Defect formation energy and maximum gap near the Fermi level for a set of sulfur vacancies

Below, 14 sulfur vacancies are compared by their defect formation energy and maximum gap near the Fermi level. Every entry is a calculated result, obtained with PBEsol in the unnamed code.

```
crystal      crystal structure                                                         defect  defect formation energy (eV)  max. gap near the Fermi level (eV)
Ge2TeS                      Pm                                    S vacancy, cell of 31 atoms                          1.86                               0.214
CuIrGeS4                  Imma      S vacancy (next to 1 Cu, 1 Ge and 2 Ir), cell of 27 atoms                          3.15                               0.508
Cs4Au6S5                  P31m                      S vacancy (3-fold site), cell of 29 atoms                          1.57                               2.031
Zn2Cd2SeS3                P3m1                     S vacancy (next to 4 Cd), cell of 31 atoms                          2.66                               1.173
SiS2                     I-42d                                    S vacancy, cell of 23 atoms                          1.21                               2.667
Cd3Se2S                     Cm                      S vacancy (site 1 of 2), cell of 35 atoms                          2.77                               1.227
La3SO3                     R-3                                    S vacancy, cell of 27 atoms                          4.91                               2.354
Zn2Cd3Te3S2                R3m            S vacancy (next to 3 Cd and 1 Zn), cell of 29 atoms                          3.02                               0.437
TaNbWSe4S2                   –      S vacancy (next to 2 Ta and 1 W), sheet, cell of 26 atoms                          3.24                               0.995
Zn2CdTe2S                   Cm                                    S vacancy, cell of 35 atoms                          2.94                               1.057
SiS                          –                             S vacancy, sheet, cell of 47 atoms                          1.16                               0.246
Ta4SeS3N4                 I4mm  S vacancy (next to 4 N, 2 S, 2 Se and 5 Ta), cell of 23 atoms                          1.38                               0.439
W4S3O5                       –               S vacancy (site 1 of 2), sheet, cell of 35 atoms                          2.66                               0.856
Zn2CdS3                  I-4m2                     S vacancy (next to 4 Zn), cell of 29 atoms                          3.81                               1.869
```

The defect formation energy ranges from 1.16 eV for the S vacancy in SiS to 4.91 eV for the S vacancy in La3SO3. No clear trend connects the maximum gap near the Fermi level with the defect formation energy here. With maximum gaps near the Fermi level of 0.437 eV and 0.439 eV, the S vacancy in Zn2Cd3Te3S2 and the S vacancy in Ta4SeS3N4 are close in maximum gap near the Fermi level. In defect formation energy they are far apart, at 3.02 eV and 1.38 eV.

All defects are taken as neutral. The energies are given for atoms exchanged with the pure elements.